## Crystals that contain tin: band gaps

Below you'll find band gaps for 8 crystals that contain tin. These are calculated values. I used Quantum ESPRESSO with PBE+D3. Before these runs, the structures were relaxed with a different method, r2SCAN+D3(BJ). The mean atomic mass isn't a calculated result. It follows from the formula.

| crystal | band gap (eV) | mean atomic mass (u) |
|---|---|---|
| MgSnO2 (P2_1/m) | 1.7 | 44 |
| MgSnO2 (P4/nmm) | 1.5 | 44 |
| ZnCuSn2O4 (P4mm) | 0.0 | 54 |
| ZnSnO2 (P4/nmm) | 1.3 | 54 |
| ZnSn5O6 (Pmm2) | 0.2 | 63 |
| CdSn3O4 (Pmm2) | 0.0 | 67 |
| BaHg2SnO5 (P3m1) | 0.0 | 82 |
| Hg2SnPbO5 (P3m1) | 0.0 | 90 |

If you sort by mean atomic mass, the band gap mostly drops as you go. A higher mean atomic mass tends to mean a smaller band gap. The trend breaks for ZnSn5O6 and ZnCuSn2O4. Their mean atomic masses are 63 u and 54 u, their band gaps 0.2 eV and 0.0 eV. So ZnSn5O6 has the higher mean atomic mass but a larger band gap.